### Gap between filled and empty levels and defect formation energy of point defects in crystals that contain indium

This table holds calculated values of gap between filled and empty levels and defect formation energy for 10 point defects in crystals that contain indium. The calculations used PBE and were run in CP2K.

\begin{tabular}{lrrrr}
\hline
crystal & crystal structure & defect & gap between filled and empty levels (eV) & defect formation energy (eV) \\
\hline
Sc2AlInO6 & R3 & Al-on-In antisite, cell of 40 atoms & 3.67 & -3.277 \\
In2CdSe4 & P-42m & O interstitial, cell of 29 atoms & 0.85 & 0.040 \\
Al2In3As3P2 & R3m & Al-on-In antisite (next to 4 As), cell of 30 atoms & 0.38 & -0.707 \\
AlGaInAs3 & P3m1 & Al-on-In antisite, cell of 24 atoms & 0.10 & -0.661 \\
AlGaIn5N7 & R3m & Al-on-In antisite (site 3 of 5), cell of 42 atoms & 0.04 & -3.090 \\
GaInSbP & Pmm2 & P-on-In antisite, −1.6\% biaxial strain in the (001) plane, cell of 32 atoms & 0.00 & 1.510 \\
AlGaInSb3 & P3m1 & Sb vacancy (next to 3 Al and 1 Ga), cell of 23 atoms & 0.00 & 3.087 \\
Ga4InSb5 & R3m & Ga-on-Sb antisite (site 3 of 5), cell of 30 atoms & 0.00 & 0.968 \\
GaInAsP & P3m1 & Ga-on-As antisite, cell of 36 atoms & 0.00 & 1.742 \\
AlGa4InSb6 & P3m1 & Sb-on-Ga antisite (site 4 of 4), cell of 36 atoms & 0.00 & 1.555 \\
\hline
\end{tabular}

Crystals with a higher defect formation energy mostly have a smaller gap between filled and empty levels. Compare the O interstitial in In2CdSe4 and the Al-on-In antisite in AlGaIn5N7: the defect formation energy is 0.040 eV for the O interstitial in In2CdSe4 and -3.090 eV for the Al-on-In antisite in AlGaIn5N7, while the gap between filled and empty levels is 0.85 eV and 0.04 eV. Against the tendency, the gap between filled and empty levels of the O interstitial in In2CdSe4 is larger. Crystals that contain gallium (7 in the table) reach a mean gap between filled and empty levels of 0.02 eV, compared with 1.63 eV for the rest. All defects are treated as neutral. Their energies refer to exchange of atoms with the pure elements.